**Shear modulus, formation energy and mean nearest-neighbour distance of crystals that contain tungsten**

The shear modulus, formation energy and mean nearest-neighbour distance given here for 13 crystals that contain tungsten were obtained by calculation, using PET-OMAD-S as implemented in UPET.

```
crystal     structure  shear modulus (GPa)  formation energy (eV/atom)  mean nearest-neighbour distance (Å)
TiAlWMo         F-43m                32.80                       −0.10                                2.707
HfWS4            Imma                32.81                       −1.02                                2.439
Ti2PtW         P4/mmm                70.60                       −0.51                                2.705
NbAl10W           R-3                88.67                       −0.20                                2.721
WMo6             C2/m                96.27                        0.00                                2.711
TaW2Mo          F-43m                97.64                       −0.09                                2.749
Hf2W5N7          C2/m               109.12                       −0.57                                2.146
TaVWC2            R3m               125.29                       −0.44                                2.104
TaWSi2Ge2          Cm               130.04                       −0.29                                2.643
NbAlWN3         P-62m               142.68                       −0.88                                1.958
Ti2WCN2          P3m1               143.67                       −1.17                                2.110
W2MoSi4Ge2         Cm               153.52                       −0.35                                2.598
HfTi3WC5          R3m               169.14                       −0.76                                2.172
```

Crystals with a larger mean nearest-neighbour distance mostly have a higher formation energy as well, though not in every case. Compare HfWS4 with TaVWC2. Although HfWS4 has the larger mean nearest-neighbour distance (2.439 Å, against 2.104 Å for TaVWC2), its formation energy of −1.02 eV/atom is lower than the −0.44 eV/atom of TaVWC2. TaVWC2 and Ti2WCN2 have nearly the same mean nearest-neighbour distance (2.104 Å and 2.110 Å), but clearly different values of the formation energy: −0.44 eV/atom and −1.17 eV/atom. The highest formation energy in the table belongs to WMo6, at 0.00 eV/atom. The lowest belongs to Ti2WCN2, at −1.17 eV/atom.